Calculations with PBEsol in SIESTA 5.4.2 supply the electron affinity and band gap of 6 films with (110) faces that contain oxygen, and the table collects the results. It should be kept in mind that the geometries come from a prior relaxation with r2SCAN.

| crystal | crystal structure | film | electron affinity (eV) | band gap (eV) |
|---|---|---|---|---|
| Ba2FeBiO6(110) | Fm-3m | 5.8 Å | 4.020 | 0.73 |
| BaO2(110) | I4/mmm | 10.7 Å | 0.406 | 2.36 |
| WSnO4(110) | I4_1md | 9.5 Å | 4.126 | 1.88 |
| LaSO(110) | Cmce | 10.7 Å | 1.614 | 1.85 |
| ZrSiO4(110) | I4_1/amd | 7.0 Å | 3.698 | 3.99 |
| MgZn4O5(110) | I4/mmm | 4.3 Å | 3.430 | 1.35 |

- ZrSiO4(110) stands out with a band gap of 3.99 eV, the largest in the table, while the band gap of Ba2FeBiO6(110), at 0.73 eV, is the smallest.
- In this table, the band gap and the electron affinity show no clear relation to each other.
- A close similarity in band gap does not guarantee one in electron affinity. WSnO4(110) (1.88 eV) and LaSO(110) (1.85 eV) are a case in point, with an electron affinity of 4.126 eV and 1.614 eV.